Using the unnamed code with rVV10, we obtained the density of states near the Fermi level and defect formation energy of 7 point defects in crystals that contain sulfur, listed in the table below.

```
crystal     crystal structure                                                    defect  DOS within 0.4 eV of the Fermi level (states/eV per atom)  defect formation energy (eV)
TaPt3Se4S4               P3m1                Se vacancy (site 4 of 4), cell of 35 atoms                                                      0.356                          1.55
HfWSe2S2                 P3m1                Se vacancy (next to 3 W), cell of 23 atoms                                                      0.290                          3.47
TaWMo2S8                 Pmm2  W-on-S antisite (next to 1 Mo and 2 W), cell of 24 atoms                                                      0.306                          5.02
TiNb2PtS8                P3m1          Pt-on-S antisite (site 2 of 8), cell of 36 atoms                                                      0.431                          2.10
MoSnSe2S2                P3m1                Mo vacancy (site 2 of 2), cell of 35 atoms                                                      0.445                          4.06
Ta2W2TeS7                P3m1          Te-on-S antisite (site 3 of 7), cell of 36 atoms                                                      0.461                          1.34
WSnTeSeS2                P3m1                       Te-on-Sn antisite, cell of 24 atoms                                                      0.197                          0.73
```

Of all entries, the W-on-S antisite in TaWMo2S8 has the highest defect formation energy, 5.02 eV, and the Te-on-Sn antisite in WSnTeSeS2 the lowest, 0.73 eV. Across the table, the defect formation energy and the density of states near the Fermi level vary without a clear connection. The defects are neutral, and their energies are for atoms exchanged with the pure elements.